Crystals that contain aluminium: volume per atom and minimum optical phonon frequency

The data set covers 8 crystals that contain aluminium. For each of them the table gives the volume per atom and minimum optical phonon frequency, calculated with PET-MAD-S 1.6 in UPET.

```
crystal	structure	volume per atom (Å³)	min. optical phonon at Γ (cm⁻¹)
AlInBi2	P-4m2	35.196	41
InAlSb2	R3m	32.138	39
AlGa4Sb4P	Cm	27.070	56
Al2GaInSe6	P-3m1	24.389	21
Al2Ga2InAs5	Imm2	23.923	53
Al2GaIn3As3N3	Cm	18.853	80
NbAl5	P-3m1	16.428	18
Hf4AlN3	P6_3/mmc	13.604	40
```

The volume per atom and the minimum optical phonon frequency appear unrelated in this set of crystals. Al2GaInSe6 and Al2Ga2InAs5 have nearly the same volume per atom (24.389 Å³ and 23.923 Å³), but clearly different minimum optical phonon frequency: 21 cm⁻¹ against 53 cm⁻¹.